Set: 11 crystals that contain magnesium. Quantities: density and volume per atom. Source: MACE-MPA-0+D3(BJ) calculations in MACE. The mean atomic mass is not a calculated result. It follows from the formula.

| crystal | structure | density (g/cm³) | volume per atom (Å³) | mean atomic mass (u) |
|---|---|---|---|---|
| Mg3AsP | Cmme | 2.71 | 21.9 | 35.76 |
| Mg3SeS2 | P-3m1 | 3.33 | 17.9 | 36.00 |
| MgAg2GeS4 | I-4 | 4.15 | 22.0 | 55.11 |
| MgMnTe2 | P-4m2 | 4.31 | 32.2 | 83.61 |
| MgGeN2 | Pna2_1 | 4.35 | 11.9 | 31.24 |
| Mg3Zn2CdO6 | Cm | 4.51 | 12.6 | 34.34 |
| BaMgMnO3 | Imm2 | 5.21 | 14.1 | 44.09 |
| MgZnO2 | P4/mmm | 5.22 | 9.7 | 30.42 |
| MgCu2GeTe4 | I-4 | 5.43 | 28.1 | 91.80 |
| MgZn2Hg3S6 | P3m1 | 5.67 | 23.1 | 79.10 |
| MgWO4 | P2/c | 6.68 | 11.3 | 45.36 |

Sorting by density does not sort the mean atomic mass in any clear way. MgMnTe2 and MgGeN2 nearly match in density (4.31 g/cm³, 4.35 g/cm³). In mean atomic mass they are well apart (83.61 u, 31.24 u).